# Band gaps in crystals of space group P-4m2

Calculated with r2SCAN in VASP: band gaps of 10 crystals of space group P-4m2. All crystals were relaxed with PBEsol first. The mean atomic mass is not a calculated result. It follows from the formula.

```
crystal,band gap (eV),mean atomic mass (u)
Ga2SbP,0.491,73.05
MgZnO2,2.506,30.42
HfGeO4,1.664,52.52
ZrSi3O8,5.236,25.29
Nb2Co3Pt3,0.000,118.48
Mg2TeS,2.194,52.07
Zr2HfTiO8,2.699,44.73
Ga2PN,0.000,46.11
MnFeNi3Pd3,0.000,75.77
Cd4TeSeS2,0.924,90.04
```

Split the table into the 4 crystals that contain oxygen and the rest. The mean band gap is 3.026 eV in the first group and 0.602 eV in the second. The table shows a tendency: a higher mean atomic mass goes mostly with a smaller band gap. Against the trend, Cd4TeSeS2 has a higher mean atomic mass than Ga2PN, 90.04 u against 46.11 u, and a band gap that is larger, 0.924 eV against 0.000 eV.